For each of 8 crystals of space group I-42m that contain oxygen, the file records the minimum optical phonon frequency, lattice parameter a and density as calculated with SevenNet-l3i5 using SevenNet 0.13.0.

```
crystal	min. optical phonon at Γ (cm⁻¹)	a (Å)	density (g/cm³)
NaScZr2O6	-225	5.582	4.426
LuScAl2O6	-253	5.176	6.284
Y2ZrPbO6	-256	5.866	6.298
La2ZrPbO6	-270	6.114	6.491
LaYGa2O6	-178	5.467	6.576
YAl2BiO6	-151	5.287	6.981
NaLaHf2O6	-118	5.704	7.563
LaGa2BiO6	-166	5.516	8.058
```

At -118 cm⁻¹, the minimum optical phonon frequency of NaLaHf2O6 is the highest in the table, whereas that of La2ZrPbO6, at -270 cm⁻¹, is the lowest. As a rule, though not without exception, a higher density is accompanied by a higher minimum optical phonon frequency in this set.

One counter-example is La2ZrPbO6, whose density of 6.491 g/cm³ is higher than the 4.426 g/cm³ of NaScZr2O6. Even so, its minimum optical phonon frequency is lower, at -270 cm⁻¹ compared with -225 cm⁻¹. Although their density is almost identical, 6.491 g/cm³ for La2ZrPbO6 and 6.576 g/cm³ for LaYGa2O6, the two differ markedly in minimum optical phonon frequency: -270 cm⁻¹ against -178 cm⁻¹. Averaged over the 3 entries that contain zirconium, the minimum optical phonon frequency is -250 cm⁻¹, compared with -173 cm⁻¹ for the rest.

Imaginary phonon frequencies appear in the table with a minus sign. A structure with one or more of these is not stable in this form.